For 17 point defects in crystals that contain cobalt, the density of states near the Fermi level and maximum atomic spin moment were calculated with r2SCAN in the unnamed code. The values are collected in the following table.

| crystal | crystal structure | defect | DOS within 0.4 eV of the Fermi level (states/eV per atom) | max. spin moment of an atom (μB) |
|---|---|---|---|---|
| TaCo2 | cubic Laves | Sc-doped, cell of 24 atoms | 0.977 | 1.49 |
| NbAlCo2 | Heusler | Al-on-Nb antisite, cell of 32 atoms | 0.297 | 1.17 |
| TaNb2Co3 | P4/mmm | Zr-doped, cell of 24 atoms | 0.473 | 1.69 |
| Co | hcp | Sb-doped, cell of 36 atoms | 0.821 | 1.87 |
| Co2NiMo2 | I4/mmm | Zn-doped, cell of 25 atoms | 0.803 | 1.77 |
| MnGaCo2 | Heusler | Ge-doped, cell of 32 atoms | 0.711 | 3.09 |
| MnAlCo2 | Heusler | Cu-doped, cell of 32 atoms | 0.691 | 3.02 |
| Ta4Co2N | Fd-3m | H interstitial, cell of 29 atoms | 0.591 | 1.26 |
| MnCo2Si | Heusler | As-doped, cell of 32 atoms | 0.291 | 3.22 |
| CoNiRu2 | Pmmm | 6.25% Fe | 1.140 | 3.13 |
| Co3Mo | P6_3/mmc | Mn-doped, cell of 24 atoms | 0.893 | 3.45 |
| MnCo2Sn | Heusler | Bi-doped, cell of 32 atoms | 0.501 | 3.50 |
| Mn3Co3Pt2 | P4mm | 12.5% Au | 0.609 | 3.89 |
| TaCo4Ir | F-43m | Rh-doped, cell of 24 atoms | 0.977 | 1.91 |
| Co2Si | Pnma | Ni-doped, cell of 24 atoms | 0.606 | 1.12 |
| CoNiB | Ima2 | Fe-doped, cell of 24 atoms | 0.656 | 2.71 |
| FeCoNi | P3m1 | Pt-doped, cell of 27 atoms | 0.927 | 2.91 |

Knowing the density of states near the Fermi level of a crystal in this table gives no clear indication of its maximum atomic spin moment. The largest maximum atomic spin moment in the table belongs to Mn3Co3Pt2 with 12.5% Au (3.89 μB), the smallest to Ni-doped Co2Si (1.12 μB).